The table lists the work function and density of states near the Fermi level of 11 films with (110) faces that contain ruthenium, calculated with r2SCAN in the unnamed plane-wave code. Structural relaxation had been done separately, with PBEsol.

| crystal | crystal structure | film | work function (eV) | DOS within 0.2 eV of the Fermi level (states/eV per atom) |
|---|---|---|---|---|
| NiRu(110) | P4/mmm | 7.2 Å | 5.0 | 1.575 |
| Al6Ni5Ru5Si4(110) | – | 10 Å, Si at the surface | 4.9 | 0.252 |
| Ni5Pd3Ru2(110) | – | 9 Å, Ru at the surface | 4.9 | 0.978 |
| Al2NiRu(110) | P4/mmm | 8.4 Å | 4.8 | 0.485 |
| Ti4Al6Ni5Ru5(110) | – | 10 Å, Ti at the surface | 4.8 | 0.564 |
| CoRuSi4(110) | C2/m | 10.7 Å | 4.8 | 0.365 |
| Co3Ru2Si5(110) | P4/mmm | 8.1 Å | 4.7 | 0.456 |
| Ni5Ru2W3(110) | – | 9 Å, Ru at the surface | 4.7 | 0.983 |
| Al5Cu3Ru2(110) | C2/m | 4.0 Å | 4.5 | 0.524 |
| Ta2CoRu(110) | P4/mmm | 4.3 Å | 4.4 | 0.741 |
| LiIn2Ru(110) | Heusler | 6.8 Å | 4.3 | 0.532 |

In this set, the work function did not follow the density of states near the Fermi level in any recognisable pattern.